Calculations with PET-OMAD-S, run in UPET, gave the volume per atom, Grüneisen parameter and minimum optical phonon frequency of 11 crystals that contain indium, which are listed in the table.

| crystal | volume per atom (Å³) | Grüneisen parameter at 300 K | min. optical phonon at Γ (cm⁻¹) |
|---|---|---|---|
| Lu3InC (Pm-3m) | 21.1 | 1.277 | 83 |
| AlIn2AsP2 (I-4m2) | 24.5 | 0.526 | 53 |
| Al2InSbAs2 (I-4m2) | 26.6 | 0.594 | 59 |
| AgInTe2 (R-3m) | 26.1 | 2.247 | 55 |
| GaIn2Sb3 (I-4m2) | 32.5 | 0.656 | 44 |
| Sc3InC (Pm-3m) | 18.3 | 1.152 | 138 |
| Al3InSb4 (P-4m2) | 30.4 | 0.309 | 44 |
| GaInN2 (P-4m2) | 13.3 | 0.860 | 140 |
| ScInAu2 (Heusler) | 18.6 | 2.528 | 73 |
| InCu3 (Cu3Au type) | 13.6 | 2.235 | 114 |
| Al2InP3 (Imm2) | 21.9 | 0.499 | 83 |

- Among the crystals in the table, 3 contain antimony. Their mean minimum optical phonon frequency came to 49 cm⁻¹, while the remaining crystals averaged 92 cm⁻¹.
- On the whole, the volume per atom was smaller where the minimum optical phonon frequency was higher, although the tendency was not strict.
- The tendency did not hold for Al2InSbAs2 and AlIn2AsP2. Although the minimum optical phonon frequency of Al2InSbAs2 was higher (59 cm⁻¹, compared with 53 cm⁻¹), its volume per atom came out larger (26.6 Å³, compared with 24.5 Å³).